Poisson's ratio and mean nearest-neighbour distance of crystals of space group Cm

This table holds 16 crystals of space group Cm. The Poisson's ratio and mean nearest-neighbour distance shown for each were calculated with PET-MAD-S 1.6 in UPET.

<table>
<tr><th>crystal</th><th>Poisson's ratio</th><th>mean nearest-neighbour distance (Å)</th></tr>
<tr><td>Ba4CdSnAs4</td><td>0.2718</td><td>2.9427</td></tr>
<tr><td>K4Se5S</td><td>0.2674</td><td>2.6998</td></tr>
<tr><td>Zn2Cd3TeSe4</td><td>0.3267</td><td>2.5538</td></tr>
<tr><td>TaWMo2As6</td><td>0.2122</td><td>2.5267</td></tr>
<tr><td>ZnHg2Te2S</td><td>0.3370</td><td>2.5257</td></tr>
<tr><td>CaMg2CdS4</td><td>0.3809</td><td>2.4923</td></tr>
<tr><td>Si3Ge3Sn2</td><td>0.2589</td><td>2.4537</td></tr>
<tr><td>Al4SbAs2P</td><td>0.2575</td><td>2.4452</td></tr>
<tr><td>ZrSi3Ge4</td><td>0.2441</td><td>2.4435</td></tr>
<tr><td>Na2LiSc3N3Cl3</td><td>0.2175</td><td>2.3422</td></tr>
<tr><td>Zr5HfC3N3</td><td>0.2384</td><td>2.2937</td></tr>
<tr><td>Zr2Ta4WC7</td><td>0.2526</td><td>2.2290</td></tr>
<tr><td>ScAlIn2N4</td><td>0.3186</td><td>2.0077</td></tr>
<tr><td>Si4SnC5</td><td>0.1827</td><td>1.9074</td></tr>
<tr><td>ScAl4GaN6</td><td>0.2724</td><td>1.9065</td></tr>
<tr><td>MgZnH3F</td><td>0.2991</td><td>1.8339</td></tr>
</table>

Among these crystals, knowing the mean nearest-neighbour distance tells me little about the Poisson's ratio. The mean nearest-neighbour distance ranges from 1.8339 Å for MgZnH3F up to 2.9427 Å for Ba4CdSnAs4.